This page collects calculated formation energy, density and mean nearest-neighbour distance for 7 crystals that contain tin. The calculations used r2SCAN in VASP 6.6.1.

| crystal | formation energy (eV/atom) | density (g/cm³) | mean nearest-neighbour distance (Å) |
|---|---|---|---|
| InCuSn2 (P-6m2) | 0.085 | 7.31 | 2.7619 |
| WSnTe4 (Imma) | -0.021 | 6.90 | 2.7690 |
| SnPb3S4 (Pmm2) | -0.606 | 6.81 | 2.8117 |
| GeSnTe2 (Imma) | -0.110 | 6.28 | 3.0548 |
| SrSn2PbSe6 (Imm2) | -0.695 | 5.88 | 2.7793 |
| Si2GeSnO8 (Immm) | -2.293 | 5.63 | 1.8211 |
| Na2SnAs2 (Ibam) | -0.429 | 3.71 | 2.7408 |

Where the density is higher, the formation energy is usually higher too. An example against the trend: SrSn2PbSe6 has a density of 5.88 g/cm³, Na2SnAs2 one of 3.71 g/cm³. The formation energy of SrSn2PbSe6 is -0.695 eV/atom, which is lower than -0.429 eV/atom for Na2SnAs2. The formation energy ranges from -2.293 eV/atom for Si2GeSnO8 to 0.085 eV/atom for InCuSn2.